Crystals of space group Pm: calculated density and mean nearest-neighbour distance

For 12 crystals of space group Pm I calculated the density and mean nearest-neighbour distance with PET-OMat-S+D3(BJ) in UPET. The results are in the table that follows. Mean atomic mass is fixed by the formula, so it is not a result of these calculations. These calculations do not show whether all of these crystals can be made. Some of them exist only on paper.

| crystal | density (g/cm³) | mean nearest-neighbour distance (Å) | mean atomic mass (u) |
|---|---|---|---|
| TaNbP2O10 | 4.61 | 1.71 | 35.4 |
| Ta3SbO10 | 7.00 | 1.94 | 58.9 |
| ScAlIn4N6 | 7.23 | 2.21 | 51.3 |
| Ga4SbAsP2 | 4.86 | 2.41 | 67.2 |
| Al4SbAsP2 | 3.32 | 2.41 | 45.8 |
| Al2Ga2Sb2AsP | 4.48 | 2.47 | 67.9 |
| AlIn3As2P2 | 4.75 | 2.50 | 72.9 |
| GaIn3Se3S | 5.20 | 2.55 | 85.4 |
| In4SbAsP2 | 5.21 | 2.60 | 89.7 |
| Hg4Te2SeS | 7.72 | 2.66 | 146.1 |
| Mg2PbIBr5 | 4.76 | 2.82 | 86.9 |
| HgPb3Se4 | 6.99 | 2.83 | 142.3 |

The mean nearest-neighbour distance ranges from 1.71 Å for TaNbP2O10 to 2.83 Å for HgPb3Se4. Sorting the table by mean nearest-neighbour distance puts most crystals in a similar order by mean atomic mass, so a larger mean nearest-neighbour distance usually means a higher mean atomic mass. Not every crystal fits. Compared with Ta3SbO10, Al4SbAsP2 has a larger mean nearest-neighbour distance (2.41 Å versus 1.94 Å) but a lower mean atomic mass (45.8 u versus 58.9 u). The mean nearest-neighbour distance of Mg2PbIBr5, 2.82 Å, is close to that of HgPb3Se4, 2.83 Å. Their mean atomic masses are not close: 86.9 u for Mg2PbIBr5 and 142.3 u for HgPb3Se4.